Point defects in crystals that contain carbon and their change in volume per atom and distance to the site's neighbours

This covers 10 point defects in crystals that contain carbon. For each one the table gives change in volume per atom and distance to the site's neighbours, calculated with r2SCAN+D3(BJ)-ATM in the unnamed code.

| crystal | crystal structure | defect | change in volume (%) | mean distance to neighbours (Å) |
|---|---|---|---|---|
| Zr5Ga2C3 | R-3m | Zn-doped, cell of 30 atoms | 0.11 | 3.1683 |
| Ti3Ta3Al2C4 | P3m1 | 8.33% Ag | 0.61 | 2.4936 |
| Hf5TaCN5 | P3m1 | P-doped, cell of 48 atoms | 1.84 | 2.4038 |
| ZrTa3C4 | Pm-3m | B-doped, cell of 32 atoms | 0.51 | 2.2623 |
| HfTa3C4 | Pm-3m | B-doped, cell of 32 atoms | 0.51 | 2.2525 |
| Si5GeC4 | I-4 | Sn-doped, cell of 40 atoms | 2.29 | 2.1611 |
| Si5Ge2SnC4 | P3m1 | 20% Ga | 1.75 | 2.0636 |
| SiC | P6_3mc | Al-doped, cell of 32 atoms | 1.04 | 1.9694 |
| SrB2C2 | I4/mcm | Ga-doped, cell of 40 atoms | 3.12 | 1.8398 |
| LaCO | C2/m | P-doped, cell of 24 atoms | 2.46 | 1.6173 |

Zn-doped Zr5Ga2C3 has the smallest change in volume per atom here, 0.11 %. At the other end is Ga-doped SrB2C2, with 3.12 %. There is a rough inverse trend. A larger change in volume per atom mostly comes with a smaller distance to the site's neighbours. Compare P-doped Hf5TaCN5 with B-doped HfTa3C4. P-doped Hf5TaCN5 has a larger change in volume per atom (1.84 % against 0.51 %). Its distance to the site's neighbours, though, is larger: 2.4038 Å against 2.2525 Å. The mean change in volume per atom is 0.87 % for the 4 crystals that contain tantalum. For all others it is 1.79 %.